### Table of ionisation energy and band gap for films with (010) faces that contain selenium

For 11 films with (010) faces that contain selenium, the table gives the ionisation energy and band gap as we calculate them with PBE, using Quantum ESPRESSO.

| crystal | crystal structure | film | ionisation energy (eV) | band gap (eV) |
|---|---|---|---|---|
| Pb3TeSeS(010) | Imm2 | 9.5 Å | 4.58 | 0.843 |
| LiSbSe2(010) | P2_1/m | 17.2 Å | 4.84 | 0.335 |
| BiSb3Te3Se3(010) | Cm | 8.3 Å | 4.94 | 0.944 |
| Sb2Te2Se(010) | Cm | 4.2 Å | 4.97 | 1.461 |
| K6Au6Ge3Te4Se8(010) | – | 10 Å, Te at the surface | 5.03 | 1.302 |
| GaCuSeS(010) | Cc | 7.8 Å | 5.23 | 1.150 |
| Cd3TeSeS(010) | Imm2 | 8.8 Å | 5.41 | 1.159 |
| Cd4Te3Se(010) | Cm | 11.5 Å | 5.42 | 1.290 |
| Zn3TeSeS(010) | Cm | 4.1 Å | 5.77 | 2.532 |
| Cd4Se3S(010) | Cm | 8.7 Å | 5.88 | 1.566 |
| Zr2SeO3(010) | – | 10 Å, Se at the surface | 6.43 | 1.843 |

Crystals with a higher ionisation energy mostly have a larger band gap as well. The tendency does not hold for Cd3TeSeS(010) and Sb2Te2Se(010). Although Cd3TeSeS(010) has the higher ionisation energy of the two, 5.41 eV against 4.97 eV, its band gap of 1.159 eV is smaller than the 1.461 eV of Sb2Te2Se(010). Of all entries, Zn3TeSeS(010) shows the largest band gap (2.532 eV) and LiSbSe2(010) the smallest band gap (0.335 eV). Among the crystals that contain antimony, 3 in all, the mean band gap is 0.913 eV. For the rest it is 1.461 eV.